Below are calculated change in volume per atom and distance to the site's neighbours for 12 point defects in crystals that contain nitrogen. Method: SevenNet-l3i5+D3(BJ), program: SevenNet.

| crystal | crystal structure | defect | change in volume (%) | mean distance to neighbours (Å) |
|---|---|---|---|---|
| AlBN2 | Cm | Hg-doped, cell of 36 atoms | 2.0 | 2.17 |
| Ca3BN3 | P4/mmm | Si-doped, cell of 28 atoms | 6.5 | 1.87 |
| BN | wurtzite | F-doped, cell of 72 atoms | 0.0 | 1.83 |
| YAl4N5 | R-3m | 5% C | 0.3 | 2.18 |
| YScN2 | C2/m | Zr-doped, cell of 32 atoms | −1.1 | 2.29 |
| CuBC4N4 | P-43m | Ga-doped, cell of 40 atoms | −0.2 | 1.88 |
| Mg2PN3 | Cmc2_1 | Sb-doped, cell of 72 atoms | 2.2 | 1.96 |
| Y3Sc4N7 | C2/m | Zr-doped, cell of 42 atoms | 0.4 | 2.28 |
| ScAlN2 | P3m1 | Zr-doped, cell of 36 atoms | 0.5 | 2.06 |
| ScGaN2 | P-4m2 | 6.25% O | 0.3 | 2.10 |
| Ga2InN3 | P6_3mc | Sn-doped, cell of 36 atoms | 1.9 | 2.12 |
| Al2PN | R3m | 14.3% S | 1.2 | 2.31 |

The change in volume per atom runs from −1.1 % for Zr-doped YScN2 up to 6.5 % for Si-doped Ca3BN3. Sorting by distance to the site's neighbours tells little about change in volume per atom. The two look unrelated in this set.

With distance to the site's neighbours values of 1.87 Å and 1.88 Å, Si-doped Ca3BN3 and Ga-doped CuBC4N4 are almost level. Their change in volume per atom is not, at 6.5 % for Si-doped Ca3BN3 and −0.2 % for Ga-doped CuBC4N4. 3 of the crystals contain yttrium. Their change in volume per atom averages −0.1 %, while the others come to 1.6 %.